This section reports calculated electronic permittivity, mean nearest-neighbour distance and birefringence for 6 crystals that contain zinc. All values come from r2SCAN calculations carried out in the unnamed plane-wave code.

```
crystal,structure,electronic relative permittivity,mean nearest-neighbour distance (Å),"birefringence, extraordinary less ordinary index"
ZnBeSe2,R3m,6.0,2.29,0.0276
Zn2SeS,R3m,5.9,2.36,0.0095
ZnS,P3m1,5.4,2.33,0.0067
Ba3Nb2ZnO9,P-3m1,4.7,2.16,-0.0251
TiZn2SnO6,R3,4.8,1.96,-0.1648
MgTiZnSnO6,R3,4.4,1.95,-0.1872
```

On balance, a higher birefringence goes with a larger mean nearest-neighbour distance in this set. ZnBeSe2 and Zn2SeS illustrate an exception: the birefringence of ZnBeSe2 (0.0276) is higher than that of Zn2SeS (0.0095), but the mean nearest-neighbour distance of ZnBeSe2 (2.29 Å) is smaller than that of Zn2SeS (2.36 Å). The mean nearest-neighbour distance ranges from 1.95 Å for MgTiZnSnO6 up to 2.36 Å for Zn2SeS.